This table brings together the densities of 14 crystals that contain oxygen. The numbers come from calculations with PBEsol+D4 in VASP. The column with the mean atomic mass needs no calculation, since it follows from the chemical formula.

| crystal | structure | density (g/cm³) | mean atomic mass (u) |
|---|---|---|---|
| Eu2O3 | P-3m1 | 8.5 | 70.38 |
| SnO2 | rutile | 6.9 | 50.24 |
| NaCrO2 | R-3m | 4.4 | 26.75 |
| BaTiO3 | cubic perovskite | 6.2 | 46.64 |
| SrO | rock salt | 5.1 | 51.81 |
| KTaO3 | cubic perovskite | 7.1 | 53.61 |
| TiO | NiAs type | 5.7 | 31.93 |
| CaO | I4_1md | 3.5 | 28.04 |
| CuO | C2/c | 6.3 | 39.77 |
| HfO2 | P2_1/c | 10.4 | 70.16 |
| TiO2 | C2/m | 3.8 | 26.62 |
| CoO | R-3m | 7.0 | 37.47 |
| MnO2 | P-3m1 | 4.7 | 28.98 |
| BaTiO3 | P4mm | 6.1 | 46.64 |

The mean atomic mass and the density follow each other fairly well. A higher mean atomic mass usually means a higher density. Not every crystal fits, though. SrO has a mean atomic mass of 51.81 u against 37.47 u for CoO, but its density, at 5.1 g/cm³, is lower than the 7.0 g/cm³ of CoO. The volume per atom of SrO is 16.7 Å³, compared with 8.9 Å³ for CoO. That extra room is why SrO ends up less dense, despite its heavier atoms. At the top of the range, the density of HfO2 is highest, at 10.4 g/cm³. At the bottom sits CaO, with 3.5 g/cm³.